Listed below are the Fermi velocity and mean nearest-neighbour distance of 15 crystals of two elements. The values were calculated with VASP at the PBEsol level. The mean atomic mass is not a calculated result but follows directly from the chemical formula.

| crystal | mean Fermi velocity (×10⁵ m/s) | mean atomic mass (u) | mean nearest-neighbour distance (Å) |
|---|---|---|---|
| NaIn (Fd-3m) | 7.5 | 68.91 | 3.165 |
| In3Au (I4/mmm) | 12.6 | 135.36 | 3.151 |
| SbTe (NiAs type) | 9.2 | 124.68 | 3.134 |
| MgAl (P4/mmm) | 11.7 | 25.64 | 2.975 |
| LiIn2 (CdI2 type) | 9.7 | 78.86 | 2.952 |
| AuBr (Cmcm) | 3.7 | 138.44 | 2.790 |
| AuPd2 (Immm) | 3.0 | 136.60 | 2.778 |
| NbRh (Pmma) | 4.0 | 97.91 | 2.720 |
| MnTe (wurtzite) | 1.3 | 91.27 | 2.708 |
| RhW (Pmma) | 5.4 | 143.38 | 2.696 |
| ZnPt (NiAs type) | 5.4 | 130.23 | 2.554 |
| NiRu (P-3m1) | 2.8 | 79.88 | 2.490 |
| Co3Pd (R-3m) | 2.9 | 70.80 | 2.460 |
| EuH2 (fluorite) | 1.1 | 51.33 | 2.370 |
| NiB (CsCl type) | 5.9 | 34.75 | 2.158 |

A broad positive correlation between mean nearest-neighbour distance and Fermi velocity is observed, with a larger mean nearest-neighbour distance mostly going together with a higher Fermi velocity. One counterexample is found in MnTe, whose mean nearest-neighbour distance is larger than that of NiB (2.708 Å against 2.158 Å) while its Fermi velocity is lower (1.3 ×10⁵ m/s against 5.9 ×10⁵ m/s). The highest Fermi velocity is found for In3Au (12.6 ×10⁵ m/s), the lowest for EuH2 (1.1 ×10⁵ m/s).